We compute the density of states near the Fermi level, formation energy and volume per atom of 16 crystals that contain tantalum with PBE, using VASP 6.6.1, and collect the results in the table.

```
crystal        structure  DOS within 0.2 eV of the Fermi level (states/eV per atom)  formation energy (eV/atom)  volume per atom (Å³)
Ta2Se5              Cmmm                                                       0.60                     -0.3813                 28.79
BaTaInSi2           Cmmm                                                       0.71                     -0.0316                 23.53
Zr2Ta2Si3Ge           Pm                                                       0.45                     -0.3665                 17.36
TaNbMo2             Cmmm                                                       0.69                     -0.0821                 16.90
Ta2W2Mo             I4mm                                                       0.51                     -0.1283                 16.80
TaRuW               P3m1                                                       0.98                      0.1487                 16.24
HfTa2WSi4             Pm                                                       0.48                     -0.3786                 15.62
TaV2         cubic Laves                                                       1.35                     -0.1088                 15.13
Ta2SiC              Pmm2                                                       0.57                     -0.1747                 14.58
Ta2Nb3C5            Amm2                                                       0.84                     -0.2147                 11.63
Ta2NbC3            P-6m2                                                       0.84                     -0.2227                 11.63
Ta2CrB2           P4/mbm                                                       0.30                     -0.7017                 11.43
Hf2TiTaN4           Cmmm                                                       0.41                     -1.5219                 10.98
TiTaWC3             I4mm                                                       0.32                     -0.5159                 10.65
TiTaO4             P-4m2                                                       0.71                     -2.7099                 10.53
TaNb2V2N5            R3m                                                       0.65                     -0.9462                 10.01
```

The volume per atom reaches its maximum for Ta2Se5 (28.79 Å³) and its minimum for TaNb2V2N5 (10.01 Å³). Where the formation energy is higher, the volume per atom is usually larger too. One exception involves TaV2 and Ta2Se5. The formation energy of TaV2 is higher (-0.1088 eV/atom against -0.3813 eV/atom), but its volume per atom is smaller (15.13 Å³ against 28.79 Å³). The formation energy barely separates Ta2Se5 (-0.3813 eV/atom) from HfTa2WSi4 (-0.3786 eV/atom), yet their volume per atom differs clearly, at 28.79 Å³ and 15.62 Å³. For the 3 crystals that contain titanium, the mean volume per atom is 10.72 Å³, while the remaining crystals average 16.13 Å³.